Below, the effective hole mass and bulk modulus are listed for 8 crystals of three elements. These values were obtained from calculations with PBEsol in Quantum ESPRESSO 7.5.

| crystal | structure | hole mass (mₑ) | bulk modulus (GPa) |
|---|---|---|---|
| Sr2AuP | Heusler | 0.15 | 51 |
| BaAsH | R3m | 0.26 | 33 |
| SrCa2Te3 | P-3m1 | 0.31 | 39 |
| BaSrH4 | P4/mmm | 0.34 | 34 |
| Be4SeS3 | P-43m | 0.42 | 92 |
| MgZn5O6 | P31m | 0.59 | 142 |
| Al2GaN3 | P3m1 | 0.72 | 200 |
| ScGa3O6 | R3 | 1.89 | 207 |

A tendency can be seen for the bulk modulus to be higher where the effective hole mass is larger. This does not hold for BaSrH4 and Sr2AuP. The effective hole mass of BaSrH4 is larger (0.34 mₑ against 0.15 mₑ), but its bulk modulus is lower, at 34 GPa against 51 GPa. The 3 crystals that contain strontium have a mean effective hole mass of 0.27 mₑ, and the others one of 0.78 mₑ. Of all crystals listed, ScGa3O6 has the largest effective hole mass, at 1.89 mₑ, and Sr2AuP the smallest, at 0.15 mₑ.